# Listing of band gaps for crystals of three elements

The table lists band gaps for 15 crystals of three elements, calculated with HSE06@PBE in GPAW 26.7.0. The geometries are those relaxed beforehand with PBEsol. The atomic mass column needs no calculation. Each value derives from the formula.

```
crystal           band gap (eV)  mean atomic mass (u)
In2BrN (R3m)                1.4                 80.89
NaHF2 (R-3m)                9.1                 15.50
Ta2Cd2O7 (Fd-3m)            3.6                 63.52
AlGa3Sb4 (P3m1)             0.7                 90.40
Hf5GeN8 (Pm)                2.4                 76.94
NaLiCl2 (R-3m)              6.9                 25.21
MgZnO2 (P-3m1)              3.8                 30.42
Tl2BrCl (Fd-3m)             2.6                131.03
La2WO6 (I-42m)              5.8                 61.96
PtSnS (P2_13)               1.1                115.28
NaInS2 (I-42d)              3.0                 50.48
InAlN2 (Pmn2_1)             2.2                 42.45
Ag2GeS3 (Cmc2_1)            1.6                 64.09
MgZnO2 (Pmc2_1)             3.9                 30.42
MgSiN2 (R-3m)               5.7                 20.10
```

At the top in band gap stands NaHF2 with 9.1 eV, at the bottom AlGa3Sb4 with 0.7 eV. Sorting by mean atomic mass roughly reverses the order by band gap: the higher the mean atomic mass, the smaller the band gap, on the whole. Not every pair follows the rule. The mean atomic mass of Ta2Cd2O7 is higher than that of InAlN2, 63.52 u against 42.45 u, yet its band gap, 3.6 eV, is larger than that of InAlN2, 2.2 eV. Averaged over the 3 crystals that contain sodium, the band gap is 6.3 eV. The others average 2.9 eV.